Using GPAW at the MS2 level, we have calculated the band gaps of 12 crystals that contain boron. The results are collected in the table below. The geometries used here were obtained from earlier relaxations with r2SCAN. Values of the mean atomic mass are derived from the formula rather than from the calculations.

```
crystal       structure  mean atomic mass (u)  band gap (eV)
Al2InBSb2As2       Amm2                 71.62          0.000
TaB2             P6/mmm                 67.52          0.000
RbBSe3           P2_1/c                 66.64          2.075
Rb4B4Se9S3           P1                 59.60          2.197
Rb4B4Se5S7           P1                 50.22          2.481
GaB2SbP2           P3m1                 45.84          0.622
AlMoB              Cmcm                 44.58          0.000
InB2PN2            P3m1                 32.57          0.000
TiB2             P6/mmm                 23.16          0.000
Sc2AlBN4             Pm                 22.97          2.392
B2PN             Pmn2_1                 16.65          0.801
BN            rock salt                 12.41          1.411
```

The band gap and the mean atomic mass do not appear to be related in any systematic way here. Averaged over the 3 crystals that contain selenium, the band gap is 2.251 eV. For the other crystals the mean is 0.581 eV.

Calculations of this sort leave open whether every crystal here can be made, and some remain purely theoretical.